Scandium vacancies: computed maximum shift of a host atom and outward shift of the neighbours

This entry collects maximum shift of a host atom and outward shift of the neighbours of 8 scandium vacancies, each obtained with PET-OMat-S in UPET.

```
crystal    crystal structure                                      defect  max. shift of a host atom (Å)  mean outward shift of neighbours (Å)
Sc2InN3                P-3m1  Sc vacancy (site 1 of 2), cell of 35 atoms                          0.177                                   0.2
ScN                rock salt                Sc vacancy, cell of 31 atoms                          0.132                                   0.1
ScAs               rock salt                Sc vacancy, cell of 31 atoms                          0.029                                   0.0
Sc3Al2N5                R-3m  Sc vacancy (site 2 of 2), cell of 39 atoms                          0.102                                   0.1
ScGaInAs3               P3m1                Sc vacancy, cell of 23 atoms                          1.307                                   0.2
ScIn3N4                Pm-3m                Sc vacancy, cell of 31 atoms                          0.163                                   0.2
Sc3GeN2             P6_3/mmc  Sc vacancy (3-fold site), cell of 35 atoms                          0.212                                   0.2
Sc2AsPO8               I-4m2  Sc vacancy (site 1 of 2), cell of 35 atoms                          0.125                                   0.1
```

The maximum shift of a host atom ranges from 0.029 Å for the Sc vacancy in ScAs to 1.307 Å for the Sc vacancy in ScGaInAs3. The maximum shift of a host atom tends to follow the outward shift of the neighbours: a larger outward shift of the neighbours usually comes with a larger maximum shift of a host atom. Averaged over the 3 crystals that contain indium, the maximum shift of a host atom is 0.549 Å, compared with 0.120 Å for the rest.